The table lists 6 crystals of space group C2/m with their minimum optical phonon frequency, effective electron mass, effective hole mass and band gap. We calculated these values with rev-vdW-DF2, using VASP 6.6.1.

```
crystal	min. optical phonon at Γ (cm⁻¹)	electron mass (mₑ)	hole mass (mₑ)	band gap (eV)
B2PN	43.53	0.2	0.522	0.427
AlSe	112.16	0.4	0.408	1.262
Sn2H2O	37.20	0.7	0.304	0.365
GaSe	93.85	0.2	0.286	0.507
Sn2H2Se	30.44	0.3	0.282	0.495
InSe	51.47	0.2	0.240	0.595
```

At 112.16 cm⁻¹, AlSe shows the highest minimum optical phonon frequency of the set. Sn2H2Se shows the lowest, with 30.44 cm⁻¹. A larger band gap usually goes with a higher minimum optical phonon frequency in this set. The trend does not hold for Sn2H2Se and B2PN. Sn2H2Se has a band gap of 0.495 eV, which is larger than the 0.427 eV of B2PN. Its minimum optical phonon frequency of 30.44 cm⁻¹ is still lower than the 43.53 cm⁻¹ of B2PN. The minimum optical phonon frequency decreases monotonically in AlSe 112.16 cm⁻¹, GaSe 93.85 cm⁻¹, InSe 51.47 cm⁻¹, where one element goes down its group.